What follows are 10 point defects in crystals that contain oxygen with their substitution energy and distance to the site's neighbours. Every value comes from our own rev-vdW-DF2 calculations in VASP.

\begin{tabular}{lrrrr}
\hline
crystal & crystal structure & defect & substitution energy (eV) & mean distance to neighbours (Å) \\
\hline
Mg2CdSnO4 & Pm & Ag-doped, cell of 32 atoms & 4.844 & 2.5087 \\
AlClO & Pmmn & F-doped, cell of 24 atoms & 3.341 & 2.2510 \\
CuSn3O4 & P4mm & Ag-doped, cell of 32 atoms & 2.470 & 2.4651 \\
Bi2BrClO2 & P4mm & Cd-doped, cell of 24 atoms & 2.118 & 2.3791 \\
MnH2O2 & C2/m & Cu-doped, cell of 30 atoms & 1.637 & 2.2020 \\
MgPb3O4 & P4mm & Tl-doped, cell of 32 atoms & 1.511 & 2.4416 \\
Sn2PbO3 & P4/nmm & In-doped, cell of 24 atoms & 0.586 & 2.3034 \\
PbO & P4/nmm & Ga-doped, cell of 32 atoms & 0.246 & 2.0194 \\
FeClO & P2/c & Sn-doped, cell of 36 atoms & -0.778 & 2.0351 \\
SnO & P4/nmm & Hf-doped, cell of 32 atoms & -2.038 & 2.0419 \\
\hline
\end{tabular}

Crystals with a higher substitution energy tend to have a larger distance to the site's neighbours as well, though this is a tendency and not a strict rule. An exception to watch for is F-doped AlClO. Its substitution energy of 3.341 eV is above the 1.511 eV of Tl-doped MgPb3O4, and still its distance to the site's neighbours (2.2510 Å) is smaller than that of Tl-doped MgPb3O4 (2.4416 Å).

Cu-doped MnH2O2 and In-doped Sn2PbO3 are another exception: Cu-doped MnH2O2 has the higher substitution energy (1.637 eV against 0.586 eV), yet its distance to the site's neighbours is smaller (2.2020 Å against 2.3034 Å). The highest substitution energy belongs to Ag-doped Mg2CdSnO4, with 4.844 eV, and the lowest substitution energy to Hf-doped SnO, with −2.038 eV.

We treat the defects as neutral, and the defect energies are given for exchange of atoms with the pure elements.